I calculated the net spin moment per atom, density and density of states near the Fermi level of 9 crystals of two elements with PBE, using VASP 6.6.1, and collect the results in the table below. The mean atomic mass is given for reference and comes from the chemical formula, not from any calculation.

\begin{tabular}{lrrrrr}
\hline
crystal & structure & mean atomic mass (u) & net moment per atom (μB) & density (g/cm³) & DOS within 0.2 eV of the Fermi level (states/eV per atom) \\
\hline
ZrCu & CsCl type & 77.4 & 0.0 & 7.33 & 1.40 \\
CoF3 & R-3c & 29.0 & 0.7 & 4.06 & 1.05 \\
Fe3C2 & I4/mmm & 38.3 & 0.8 & 6.92 & 0.97 \\
Co5Pd3 & P-6m2 & 76.7 & 1.2 & 10.01 & 1.08 \\
PrY & R-3m & 114.9 & 1.3 & 5.83 & 3.51 \\
Co7Cu & P4/mmm & 59.5 & 1.4 & 8.97 & 1.13 \\
FeSe & wurtzite & 67.4 & 1.8 & 5.08 & 1.91 \\
LaNd & R-3m & 141.6 & 2.1 & 6.62 & 2.74 \\
DyBi & rock salt & 185.7 & 2.4 & 9.40 & 3.72 \\
\hline
\end{tabular}

I find the largest net spin moment per atom for DyBi (2.4 μB) and the smallest net spin moment per atom for ZrCu (0.0 μB). The net spin moment per atom and the density of states near the Fermi level broadly go together in this table. A larger net spin moment per atom usually comes with a higher density of states near the Fermi level. I find a departure from this tendency in Fe3C2 and ZrCu. The net spin moment per atom is 0.8 μB for Fe3C2 and 0.0 μB for ZrCu, so it is larger for Fe3C2, yet the density of states near the Fermi level of Fe3C2, 0.97 states/eV per atom, is lower than the 1.40 states/eV per atom of ZrCu.